The table below gives the density of states near the Fermi level, defect formation energy and outward shift of the neighbours of 13 tantalum vacancies, calculated with PBEsol in the unnamed code.

```
crystal,crystal structure,defect,DOS within 0.4 eV of the Fermi level (states/eV per atom),defect formation energy (eV),mean outward shift of neighbours (Å)
Ta4NbN5,P-6m2,"Ta vacancy (site 1 of 2), cell of 39 atoms",0.2,3.9,0.07
ZrTa2C3,P-3m1,"Ta vacancy, cell of 23 atoms",0.3,6.1,0.06
ZrTa5C6,P-3m1,"Ta vacancy (site 1 of 3), cell of 47 atoms",0.3,5.9,0.05
TiTaNb2C4,P2/m,"Ta vacancy, cell of 31 atoms",0.3,5.9,0.04
TaNbC2,R-3m,"Ta vacancy, cell of 27 atoms",0.3,4.6,0.05
TaNb2C3,P2/m,"Ta vacancy, cell of 23 atoms",0.3,5.2,0.04
Ta2WMoP4,Amm2,"Ta vacancy (site 2 of 2), cell of 23 atoms",0.4,3.5,-0.09
TaNbVC3,C2/m,"Ta vacancy, cell of 23 atoms",0.4,5.1,0.02
Ta2BP,R-3m,"Ta vacancy, cell of 27 atoms",0.4,4.1,0.00
TaNb2SiC4,P3m1,"Ta vacancy, cell of 31 atoms",0.4,4.2,0.05
Ta3Nb,Fm-3m,"Ta vacancy (next to 4 Nb and 4 Ta), cell of 31 atoms",1.2,2.8,-0.15
Ta8W,I4/mmm,"Ta vacancy (14-fold site), cell of 26 atoms",1.2,3.9,-0.03
TaCo2,R-3m,"Ta vacancy, +1% biaxial strain in the (111) plane, cell of 23 atoms",1.4,2.3,-0.04
```

- The outward shift of the neighbours runs from −0.15 Å for the Ta vacancy in Ta3Nb up to 0.07 Å for the Ta vacancy in Ta4NbN5.
- Compare density of states near the Fermi level and outward shift of the neighbours and you find that the higher the density of states near the Fermi level, the smaller the outward shift of the neighbours, in most but not all cases.
- The Ta vacancy in TaNb2SiC4 and the Ta vacancy in TiTaNb2C4 run against this: the Ta vacancy in TaNb2SiC4 has the higher density of states near the Fermi level (0.4 states/eV per atom against 0.3 states/eV per atom), yet its outward shift of the neighbours is larger (0.05 Å against 0.04 Å).
- The 7 crystals that contain carbon have a mean outward shift of the neighbours of 0.04 Å. For the others the mean is −0.04 Å.

The defects are neutral, and their energies are for atoms exchanged with the pure elements.